This table collects our PBEsol results for the mean nearest-neighbour distance, minimum optical phonon frequency and maximum zone-centre phonon frequency without LO shift of 12 crystals that contain niobium. We run all calculations in the unnamed plane-wave code.

| crystal | structure | mean nearest-neighbour distance (Å) | min. optical phonon at Γ (cm⁻¹) | max. phonon at Γ, no LO shift (cm⁻¹) |
|---|---|---|---|---|
| Nb5V2 | C2/m | 2.65 | 128.2 | 221.7 |
| TiNb2Re | P2/m | 2.70 | 147.3 | 256.9 |
| NbW3 | P4/mmm | 2.75 | 150.8 | 262.0 |
| TiNbAl2Ru4 | R-3m | 2.61 | 145.0 | 323.2 |
| NbAl6W | P4/mmm | 2.70 | 121.4 | 371.4 |
| TiNbN2 | P4/nmm | 2.10 | 117.0 | 581.0 |
| Hf2TaNbC4 | Pmmm | 2.21 | −312.6 | 691.4 |
| TaNbC2 | Pmma | 2.22 | 117.5 | 749.4 |
| K2TaNbO6 | Pm | 2.10 | −104.7 | 828.1 |
| NbNF | Cmmm | 2.04 | −71.9 | 829.5 |
| NbSbO4 | Pnna | 1.94 | −38.3 | 891.4 |
| K2NbVO6 | Pm | 1.97 | −323.6 | 907.7 |

We see minimum optical phonon frequency and maximum zone-centre phonon frequency without LO shift move in opposite directions in most rows: a crystal with a higher minimum optical phonon frequency usually has a lower maximum zone-centre phonon frequency without LO shift. NbSbO4 and Hf2TaNbC4 go against this tendency. The minimum optical phonon frequency of NbSbO4 is higher (−38.3 cm⁻¹ against −312.6 cm⁻¹), yet its maximum zone-centre phonon frequency without LO shift is higher (891.4 cm⁻¹ against 691.4 cm⁻¹).

Where the phonon table shows a negative frequency, we read it as an imaginary one. It indicates that the structure, in this form, is not stable.